# Films with (001) faces: mean nearest-neighbour distance, work function and surface energy

What follows is a table of 15 films with (001) faces. For each, the mean nearest-neighbour distance, work function and surface energy come from calculations with PBEsol, carried out in VASP 6.6.1.

| crystal | crystal structure | film | mean nearest-neighbour distance (Å) | work function (eV) | surface energy (J/m²) |
|---|---|---|---|---|---|
| Co(001) | Fd-3m | 7.5 Å | 2.3034 | 4.50 | 2.8 |
| LuNi4As2(001) | P4_2/mnm | 9.3 Å | 2.3882 | 4.45 | 1.8 |
| PdSi(001) | Pnma | 9.1 Å | 2.4153 | 4.74 | 1.8 |
| Ru2SiGe(001) | P2_1 | 4.8 Å | 2.4249 | 4.78 | 2.3 |
| FeCo3(001) | P2/m | 8.1 Å | 2.4284 | 5.18 | 2.5 |
| OsSbSe(001) | P2_1/c | 8.9 Å | 2.4565 | 4.66 | 1.3 |
| Ni3Pt2(001) | C2/m | 12.4 Å | 2.4984 | 4.89 | 2.5 |
| GaP(001) | rock salt | 12.7 Å | 2.4985 | 4.80 | 0.5 |
| W2Mo(001) | I4/mmm | 9.4 Å | 2.6478 | 4.25 | 4.3 |
| Al12Mo(001) | Im-3 | 7.5 Å | 2.6730 | 4.12 | 1.3 |
| In3Ru(001) | P4_2/mnm | 3.6 Å | 2.6805 | 4.13 | 1.4 |
| TiPt(001) | Pmma | 9.6 Å | 2.6808 | 3.93 | 2.0 |
| Ag2Te(001) | P2_1/c | 15.2 Å | 2.7703 | 4.21 | 0.5 |
| Mg2AgSn2(001) | I4_1/amd | 15.7 Å | 2.8004 | 4.04 | 0.6 |
| In2Cd(001) | C2/m | 15.2 Å | 3.1147 | 3.94 | 0.4 |

- There is a general tendency in the table for a larger work function to go along with a smaller mean nearest-neighbour distance.
- The tendency does not hold everywhere. Compared with Co(001), Ni3Pt2(001) has a larger work function (4.89 eV against 4.50 eV) but a larger mean nearest-neighbour distance (2.4984 Å against 2.3034 Å).
- Another case of this kind involves GaP(001) and LuNi4As2(001). With a larger work function of 4.80 eV against 4.45 eV for LuNi4As2(001), GaP(001) might be expected to follow the tendency, yet its mean nearest-neighbour distance of 2.4985 Å is larger than the 2.3882 Å found for LuNi4As2(001).
- The largest mean nearest-neighbour distance belongs to In2Cd(001) (3.1147 Å), while Co(001) has the smallest (2.3034 Å).